The table lists the mean nearest-neighbour distance and surface energy of 16 films with (001) faces, calculated with CHGNet 0.3.0 in the chgnet package.

\begin{tabular}{lrrrr}
\hline
crystal & crystal structure & film & mean nearest-neighbour distance (Å) & surface energy (J/m²) \\
\hline
SnO2(001) & Pbcn & 7.9 Å & 2.04 & 1.048 \\
Nb(001) & bcc & 11.4 Å & 2.84 & 1.946 \\
TiN(001) & rock salt & 10.6 Å & 2.07 & 0.793 \\
Ti(001) & fcc & 14.2 Å & 2.83 & 0.810 \\
Co2Si(001) & Pnma & 7.0 Å & 2.30 & 1.825 \\
Al12Mo(001) & Im-3 & 3.8 Å & 2.72 & 0.899 \\
MnF2(001) & rutile & 9.9 Å & 2.06 & 0.494 \\
Cu(001) & fcc & 10.7 Å & 2.54 & 1.018 \\
AlGaS3(001) & C2/m & 6.9 Å & 2.29 & 0.426 \\
Rh(001) & fcc & 17.0 Å & 2.69 & 1.776 \\
RuO2(001) & rutile & 9.3 Å & 1.90 & 1.152 \\
Ni(001) & fcc & 5.2 Å & 2.44 & 2.023 \\
Au(001) & fcc & 4.2 Å & 2.84 & 0.430 \\
Co(001) & fcc & 19.0 Å & 2.45 & 1.609 \\
HfO2(001) & rutile & 9.6 Å & 1.98 & 1.399 \\
V4GaS8(001) & F-43m & 9.6 Å & 2.27 & 0.157 \\
\hline
\end{tabular}

These data show no clear trend of mean nearest-neighbour distance with surface energy.